### Calculated values of distance to the site's neighbours, substitution energy and change in volume per atom for palladium-doped crystals

The table below lists the distance to the site's neighbours, substitution energy and change in volume per atom of 12 palladium-doped crystals, which I calculated with PET-MAD-S 1.6 in UPET 0.3.1.

```
crystal     crystal structure                      defect  mean distance to neighbours (Å)  substitution energy (eV)  change in volume (%)
Ca4Ag2PbBi               R-3m  Pd-doped, cell of 32 atoms                            3.483                      −0.4                −0.800
Zr3Au                   Pm-3n  Pd-doped, cell of 32 atoms                            3.076                       0.3                −0.261
AuSn                NiAs type  Pd-doped, cell of 32 atoms                            2.800                      −0.7                −0.872
ZrCdCu2               Heusler  Pd-doped, cell of 32 atoms                            2.797                      −0.7                 0.757
Mo                        bcc  Pd-doped, cell of 32 atoms                            2.780                       0.6                −0.387
NiRuSi2                P4/mmm  Pd-doped, cell of 32 atoms                            2.712                       1.5                 0.920
YIr2              cubic Laves  Pd-doped, cell of 24 atoms                            2.696                       0.0                 0.192
TaCo2Ir                P4/mmm  Pd-doped, cell of 32 atoms                            2.642                       0.6                −0.019
NiRuSi4                P4/mmm  Pd-doped, cell of 24 atoms                            2.484                       0.4                 0.768
RuO2                 P4_2/mnm  Pd-doped, cell of 24 atoms                            2.047                       2.0                 0.717
ZrO2                 P4_2/nmc  Pd-doped, cell of 48 atoms                            2.015                      11.0                 0.271
SiGeO4                   Cmmm  Pd-doped, cell of 24 atoms                            1.959                       4.5                 1.916
```

Of the crystals in the table, Pd-doped SiGeO4 has the largest change in volume per atom (1.916 %) and Pd-doped AuSn the smallest (−0.872 %). Looking at the distances to the site's neighbours and changes in volume per atom together, a larger distance to the site's neighbours is mostly accompanied by a smaller change in volume per atom. This does not hold for Pd-doped ZrCdCu2 and Pd-doped TaCo2Ir. Although the distance to the site's neighbours of Pd-doped ZrCdCu2 is larger (2.797 Å compared with 2.642 Å), its change in volume per atom of 0.757 % is larger than the −0.019 % of Pd-doped TaCo2Ir. The 3 crystals that contain silicon have a mean change in volume per atom of 1.201 %, compared with −0.045 % for the others. The distance to the site's neighbours of Pd-doped AuSn (2.800 Å) is close to that of Pd-doped ZrCdCu2 (2.797 Å), whereas the change in volume per atom is −0.872 % for Pd-doped AuSn and 0.757 % for Pd-doped ZrCdCu2. The defect energies are for neutral defects, taking the pure elements as the source and sink of exchanged atoms.